Listed below are the effective hole mass and band gap of 7 crystals of three elements. All values were calculated with PBE using VASP.

```
crystal            hole mass (mₑ)  band gap (eV)
PbClF (P6_3/mmc)            1.056           3.53
Y12SiO20 (I23)              2.385           3.16
MgNb2O6 (P-42_1m)           2.325           2.53
AlBiO3 (R-3c)               1.046           2.50
TaAl3O7 (Cmmm)              0.935           1.29
CdPb2S3 (P-3m1)             0.489           0.83
ScAuC (P6_3mc)              0.285           0.31
```

Among the crystals listed, the band gap is largest for PbClF at 3.53 eV and smallest for ScAuC at 0.31 eV. Where the band gap is larger, the effective hole mass is usually larger too. This does not hold for PbClF and Y12SiO20. The band gap of PbClF is larger, 3.53 eV against 3.16 eV, while its effective hole mass is smaller, 1.056 mₑ against 2.385 mₑ.